VASP calculations with r2SCAN+D4 gave the volume per atom, density, effective hole mass and effective electron mass of the 6 crystals of space group R-3m in the table.

| crystal | volume per atom (Å³) | density (g/cm³) | hole mass (mₑ) | electron mass (mₑ) |
|---|---|---|---|---|
| KN3 | 19.9 | 1.69 | 2.274 | 1.049 |
| Sb2S3 | 24.4 | 4.62 | 0.765 | 0.222 |
| La2Te2S | 35.9 | 5.23 | 1.306 | 0.606 |
| Sb2TeSe2 | 29.0 | 6.06 | 0.299 | 0.112 |
| Bi2Te3 | 35.3 | 7.54 | 0.191 | 0.126 |
| Bi2Se3 | 29.2 | 7.45 | 0.326 | 0.154 |

Of all entries, La2Te2S reaches the largest volume per atom, 35.9 Å³, while KN3 has the smallest volume per atom, 19.9 Å³. Crystals with a larger volume per atom tend to have a higher density.

An exception: La2Te2S has a larger volume per atom than Bi2Se3 (35.9 Å³ against 29.2 Å³), yet its density is lower (5.23 g/cm³ against 7.45 g/cm³). Relation used here: density = 1.6605 × mean atomic mass / volume per atom, with mass in u, volume in Å³ and density in g/cm³. If the table is split, the 3 crystals that contain tellurium come to a mean volume per atom of 33.4 Å³, the rest to 24.5 Å³.